## Computed Debye temperature, band gap and Poisson's ratio of crystals with the rock-salt structure

The following table summarizes calculated Debye temperature, band gap and Poisson's ratio for 14 crystals with the rock-salt structure. The calculations employed LAK as implemented in VASP 6.6.1.

\begin{tabular}{lrrr}
\hline
crystal & elastic Debye temperature (K) & band gap (eV) & Poisson's ratio \\
\hline
GeTe & 275.4 & 0.2 & 0.153 \\
LaP & 335.5 & 0.4 & 0.239 \\
InN & 483.1 & 0.5 & 0.255 \\
HfN & 502.6 & 0.0 & 0.255 \\
ZnO & 518.0 & 1.6 & 0.325 \\
HfC & 561.7 & 0.0 & 0.186 \\
TaC & 588.6 & 0.0 & 0.220 \\
GaN & 619.7 & 1.4 & 0.242 \\
NiO & 647.5 & 1.2 & 0.291 \\
ZrN & 663.4 & 0.0 & 0.247 \\
TiN & 921.6 & 0.0 & 0.223 \\
ScN & 921.8 & 0.6 & 0.191 \\
TiC & 965.0 & 0.0 & 0.201 \\
MgO & 967.5 & 5.9 & 0.182 \\
\hline
\end{tabular}

For the crystals listed, the Poisson's ratio shows no evident dependence on the band gap. Averaged over the 3 crystals that contain oxygen, the band gap is 2.9 eV. The other crystals average 0.3 eV.